Change in volume per atom and maximum gap near the Fermi level of point defects in crystals that contain indium

Table lists 6 point defects in crystals that contain indium with change in volume per atom and maximum gap near the Fermi level, calculated with PBE+D3 in CP2K.

```
crystal,crystal structure,defect,change in volume (%),max. gap near the Fermi level (eV)
Ga3InN4,Pmn2_1,16.7% Sn,5.86,0.29
Cs2InAgCl6,Fm-3m,16.7% Se,3.00,0.24
GaIn2P3,P3m1,"Mg-doped, cell of 24 atoms",-0.97,0.53
InGaZnO4,R3m,25% F,10.75,0.67
GaInS2,R3m,"Sn-doped, cell of 28 atoms",2.89,0.49
Ga2InAsP2,P3m1,12.5% Si,0.46,0.53
```

InGaZnO4 with 25% F has the largest change in volume per atom in the table, 10.75 %. Mg-doped GaIn2P3 has the smallest, -0.97 %. In this set, change in volume per atom does not follow maximum gap near the Fermi level in any clear way.